**Formation energy and mean nearest-neighbour distance, calculated for crystals of space group Pmm2**

Calculated values of formation energy and mean nearest-neighbour distance are given for 16 crystals of space group Pmm2. The calculations used PBEsol in VASP 6.6.1. Unlike the other columns, the mean atomic mass comes from the formula alone.

| crystal | formation energy (eV/atom) | mean nearest-neighbour distance (Å) | mean atomic mass (u) |
|---|---|---|---|
| AlGaB2Sb4 | 0.63 | 2.48 | 75.7 |
| Si5Ge6Sn | 0.04 | 2.41 | 57.9 |
| Al4In4Sb5As3 | -0.15 | 2.62 | 87.5 |
| SrCaHfTiO6 | -3.34 | 2.04 | 45.0 |
| HfMoN2 | -1.23 | 2.20 | 75.6 |
| MgZr2PbO6 | -2.70 | 2.02 | 51.0 |
| GeSn2Pb | 0.15 | 2.74 | 129.3 |
| VCuSeS | -0.43 | 2.29 | 56.4 |
| Ta3SbS10 | -0.44 | 2.39 | 70.4 |
| Al2InBSb2AsP | 0.02 | 2.34 | 66.1 |
| AlBPN | -0.43 | 1.79 | 20.7 |
| SiSn | 0.15 | 2.55 | 73.4 |
| Mn2Co3Ni3 | 0.00 | 2.42 | 57.8 |
| CaLaSn5Pb | -0.53 | 3.32 | 122.5 |
| Cd4TeSeS2 | -0.52 | 2.59 | 90.0 |
| Cd3Pt3Ge2 | -0.10 | 2.65 | 133.5 |

CaLaSn5Pb has the largest mean nearest-neighbour distance (3.32 Å), while AlBPN has the smallest mean nearest-neighbour distance (1.79 Å). As a tendency, a larger mean nearest-neighbour distance goes with a higher mean atomic mass. Compare Mn2Co3Ni3 with HfMoN2: the mean nearest-neighbour distance is 2.42 Å against 2.20 Å, so larger for Mn2Co3Ni3, while the mean atomic mass of Mn2Co3Ni3 is lower, 57.8 u against 75.6 u. Al4In4Sb5As3 and Cd3Pt3Ge2 have nearly the same mean nearest-neighbour distance (2.62 Å and 2.65 Å) but clearly different mean atomic mass: 87.5 u against 133.5 u.